## Table of minimum optical phonon frequency, effective hole mass and elastic constant C11 for crystals that contain aluminium

The following table gives minimum optical phonon frequency, effective hole mass and elastic constant C11 for 14 crystals that contain aluminium. Each value is a calculated one. The method is PBEsol, and the program is VASP.

| crystal | structure | min. optical phonon at Γ (cm⁻¹) | hole mass (mₑ) | C11 (GPa) |
|---|---|---|---|---|
| LiAlC | half-Heusler | 533.2 | 0.424 | 368.55 |
| Sc5AlN6 | P31m | 204.6 | 0.361 | 240.35 |
| AlGa2N3 | I-4m2 | 172.4 | 0.463 | 376.60 |
| Al2CO | R-3m | 146.5 | 0.619 | 387.83 |
| Al3InP4 | I-42m | 101.9 | 0.312 | 119.59 |
| Al2SbP | P-4m2 | 91.3 | 0.235 | 122.76 |
| Al4As3P | P-4m2 | 81.3 | 0.280 | 138.71 |
| TaAlC2 | P6_3mc | 77.5 | 0.736 | 302.26 |
| AlGeP | P3m1 | 68.3 | 0.160 | 151.70 |
| ScAlAs2 | P-4m2 | 61.5 | 0.844 | 96.46 |
| Al3InP4 | R3m | 54.8 | 0.335 | 144.15 |
| InAlSb2 | P-4m2 | 47.4 | 0.079 | 86.06 |
| Al3InSb4 | P-43m | 46.4 | 0.146 | 74.99 |
| Al3InSb4 | R3m | 32.1 | 0.138 | 90.62 |

Crystals with a higher elastic constant C11 mostly have a higher minimum optical phonon frequency as well. An exception is AlGeP. Its elastic constant C11 of 151.70 GPa is higher than the 119.59 GPa of Al3InP4 (I-42m). Its minimum optical phonon frequency of 68.3 cm⁻¹ is lower than the 101.9 cm⁻¹ of Al3InP4 (I-42m). Of all crystals here, Al2CO has the highest elastic constant C11, with 387.83 GPa. At the other end is Al3InSb4 (P-43m), with 74.99 GPa. A mean elastic constant C11 of 352.88 GPa holds for the 3 crystals that contain carbon. The other crystals have a mean elastic constant C11 of 149.27 GPa.